For 8 crystals of space group C2/m that contain nitrogen, we collect here the band gap and volume per atom as calculated with LDA using VASP 6.6.1. The mean atomic mass is included for reference. It follows from the formula and is not an outcome of the calculations.

| crystal | mean atomic mass (u) | band gap (eV) | volume per atom (Å³) |
|---|---|---|---|
| Sc3Al2InN6 | 32 | 1.2 | 10.3 |
| Sc2Al2InN5 | 33 | 1.1 | 10.1 |
| Sc3Ga2N5 | 34 | 1.0 | 10.3 |
| Li2TaSbN4 | 47 | 0.6 | 10.5 |
| Sc2GaN3 | 34 | 0.4 | 10.4 |
| CrMo3N2 | 61 | 0.0 | 11.0 |
| Zr6CN5 | 52 | 0.0 | 11.8 |
| HfNb5N6 | 61 | 0.0 | 10.5 |

Of the crystals in the table, 4 contain scandium. Their mean band gap is 0.9 eV, against 0.1 eV for the others. The band gap and the mean atomic mass tend to run counter to each other, with a larger band gap generally accompanied by a lower mean atomic mass. Li2TaSbN4 does not fit this tendency: its band gap is larger than that of Sc2GaN3 (0.6 eV against 0.4 eV), yet its mean atomic mass is higher (47 u against 34 u). One should expect LDA to give slightly too small volumes, and correspondingly slightly too high densities.